**Calculated minimum optical phonon frequency and elastic constant C44 for crystals of space group R3m**

We ran PET-OMat-S calculations in UPET 0.3.1 for 14 crystals of space group R3m. The table shows the resulting minimum optical phonon frequency and elastic constant C44.

```
crystal	min. optical phonon at Γ (cm⁻¹)	C44 (GPa)
InPd2BiSb2	40.37	16.4
TiSi4C5	110.65	77.6
GeSnC3	65.60	57.0
Zn2AuPdGe2	32.69	8.1
Mn2CoPdSb2	80.16	41.3
MnCrCd2Pt2	41.51	19.2
TaVC2	115.92	49.9
KScTeS	93.68	23.2
Al2Ga2SbAs3	46.78	31.8
CaMgTeSe	85.54	28.2
In4AsP2N	37.62	26.5
Mg5Se4S	35.24	13.4
Li2MnCo3O8	188.97	43.9
MgBe3Se2S2	49.94	22.1
```

Li2MnCo3O8 has the highest minimum optical phonon frequency in the table, with 188.97 cm⁻¹. Zn2AuPdGe2 has the lowest minimum optical phonon frequency, with 32.69 cm⁻¹. Compare the minimum optical phonon frequency and elastic constant C44 columns. Mostly, where the minimum optical phonon frequency is higher, the elastic constant C44 is higher too. Compare KScTeS (minimum optical phonon frequency 93.68 cm⁻¹, elastic constant C44 23.2 GPa) with GeSnC3 (minimum optical phonon frequency 65.60 cm⁻¹, elastic constant C44 57.0 GPa). KScTeS has the higher minimum optical phonon frequency, yet the lower elastic constant C44.